Calculated minimum direct gap, electron affinity, ionisation energy and surface energy for 13 films that contain aluminium follow. Method: PBEsol, program: GPAW.

| crystal | crystal structure | film | minimum direct gap (eV) | electron affinity (eV) | ionisation energy (eV) | surface energy (J/m²) |
|---|---|---|---|---|---|---|
| AlInSe3(11-20) | R3c | 13.3 Å | 0.860 | 5.07 | 5.9 | 0.4 |
| AlGa2InS6(010) | Cm | 3.7 Å | 1.421 | 4.26 | 5.7 | 0.4 |
| Al3Sb2P(100) | Imm2 | 4.2 Å | 1.677 | 3.83 | 5.4 | 0.6 |
| AlGa2SbAs2(11-20) | P3m1 | 8.2 Å | 1.197 | 4.14 | 4.9 | 0.6 |
| AlBAs2(11-20) | R3m | 9.2 Å | 0.803 | 4.59 | 4.9 | 0.6 |
| AlInAsP(11-20) | P3m1 | 8.2 Å | 1.754 | 3.88 | 5.5 | 0.7 |
| Al2GaSb3(010) | Imm2 | 13.0 Å | 1.076 | 4.19 | 4.7 | 0.7 |
| AlGaInAs3(010) | Imm2 | 8.2 Å | 1.169 | 4.10 | 5.0 | 0.7 |
| NbAlO4(100) | C2/m | 5.8 Å | 3.844 | 3.91 | 7.6 | 0.7 |
| Al3Ga2InAs6(010) | Cm | 12.2 Å | 1.215 | 4.30 | 5.2 | 0.7 |
| ScAl2P3(11-20) | P-6m2 | 3.6 Å | 0.600 | 4.64 | 5.1 | 0.8 |
| AlB3As2P2(010) | Cm | 8.5 Å | 0.435 | 4.81 | 5.2 | 1.0 |
| VAlC2(11-20) | P6_3mc | 6.6 Å | 0.599 | 4.11 | 4.6 | 2.2 |

NbAlO4(100) has the largest minimum direct gap, 3.844 eV. AlB3As2P2(010) has the smallest, 0.435 eV. The table shows minimum direct gap falling as electron affinity rises. Crystals with a larger electron affinity mostly have a smaller minimum direct gap. An exception: Al3Ga2InAs6(010) has a larger electron affinity than VAlC2(11-20) (4.30 eV, 4.11 eV), while its minimum direct gap of 1.215 eV is larger than the 0.599 eV of VAlC2(11-20). The electron affinity of AlInAsP(11-20) and NbAlO4(100) is almost equal, 3.88 eV and 3.91 eV. Their minimum direct gap differs clearly: 1.754 eV against 3.844 eV.